For 10 films that contain arsenic we calculated the band gap, surface energy and electron affinity with PBE, using GPAW. The results are collected in the table below.

| crystal | crystal structure | film | band gap (eV) | surface energy (J/m²) | electron affinity (eV) |
|---|---|---|---|---|---|
| CaLiAs(10-10) | P-62m | 12.4 Å | 0.83 | 0.901 | 2.134 |
| Al3AsP2(100) | I-4m2 | 7.9 Å | 1.26 | 0.815 | 4.299 |
| BaGa2As2(010) | P2_1/c | 15.2 Å | 0.54 | 0.748 | 3.560 |
| BeSnAs2(11-20) | R3m | 8.0 Å | 0.39 | 0.584 | 4.507 |
| AlIn2As3(11-20) | P3m1 | 6.4 Å | 0.53 | 0.531 | 4.556 |
| SrZn2As2(11-20) | P-3m1 | 8.5 Å | 0.78 | 0.531 | 3.106 |
| Al4As3F3(010) | Cm | 7.9 Å | 1.86 | 0.467 | 3.806 |
| GaCuAsBr(11-20) | R3m | 8.1 Å | 1.35 | 0.293 | 3.835 |
| B3AsN2(100) | Imm2 | 7.1 Å | 1.39 | 0.260 | 4.248 |
| In2BAs3(11-20) | P3m1 | 6.1 Å | 0.30 | 0.125 | 4.259 |

In this table, surface energy and electron affinity show no clear relation to each other. The surface energy spans a range from 0.125 J/m² for In2BAs3(11-20) up to 0.901 J/m² for CaLiAs(10-10).